For 8 crystals that contain gallium I computed volume per atom, band gap and formation energy at the PBEsol level in VASP. The table gives the values. As is usual for PBEsol, the calculated band gaps are expected to be smaller than measured ones.

```
crystal             volume per atom (Å³)  band gap (eV)  formation energy (eV/atom)
GaIn2SbAsP (Pc)                    27.41            0.0                     -0.1219
Al2GaBAs4 (Pmm2)                   20.36            0.7                     -0.1590
GaP (R-3m)                         20.16            0.7                     -0.2779
CsGaF4 (I-4m2)                     19.68            5.7                     -2.6854
LaGa5Ir (P4/mmm)                   19.03            0.0                     -0.5713
Sc3Ta3Ga2N2 (Amm2)                 15.06            0.0                     -0.9556
LuGaIn2O6 (R3)                     12.06            2.2                     -2.2347
GaAl3N4 (Pm-3m)                     8.58            1.8                     -1.0821
```

The largest value of formation energy in this set, -0.1219 eV/atom, is that of GaIn2SbAsP. The smallest, -2.6854 eV/atom, is that of CsGaF4. In most cases I see a higher formation energy go along with a larger volume per atom. CsGaF4 and Sc3Ta3Ga2N2 are an exception. CsGaF4 has the larger volume per atom (19.68 Å³ against 15.06 Å³). Yet its formation energy is lower, at -2.6854 eV/atom against -0.9556 eV/atom.